For 15 crystals that contain zinc, band gap and effective electron mass were computed using PBEsol in SIESTA, and the results are collected below.

| crystal | band gap (eV) | electron mass (mₑ) |
|---|---|---|
| CaZnC2O6 (R-3) | 4.1 | 1.10 |
| ZnCdC2O6 (R-3) | 3.4 | 0.70 |
| MgZnSi2O6 (Cm) | 3.5 | 0.38 |
| Mg4ZnS5 (C2/m) | 1.9 | 0.34 |
| Sr2ZnN2 (I4/mmm) | 0.7 | 0.32 |
| Mg2ZnO3 (Immm) | 2.8 | 0.29 |
| Sc2ZnS4 (spinel) | 0.4 | 0.25 |
| MgZnSn2O6 (R3) | 1.7 | 0.22 |
| MgZnSe2 (R-3m) | 0.5 | 0.21 |
| CaZnCd2O4 (P3m1) | 0.6 | 0.20 |
| Zn3CdS4 (P3m1) | 1.6 | 0.17 |
| Mg2ZnHgSe4 (Cm) | 1.1 | 0.11 |
| Zn3HgSe2S2 (P3m1) | 0.9 | 0.09 |
| KZnAs (P-6m2) | 0.4 | 0.06 |
| ZnSnAsP (I2_12_12_1) | 0.4 | 0.03 |

Sorting by effective electron mass puts the crystals roughly, but not strictly, in order of rising band gap. Sc2ZnS4 and Mg2ZnHgSe4 go against this: Sc2ZnS4 has the larger effective electron mass (0.25 mₑ against 0.11 mₑ), yet its band gap is smaller, 0.4 eV against 1.1 eV.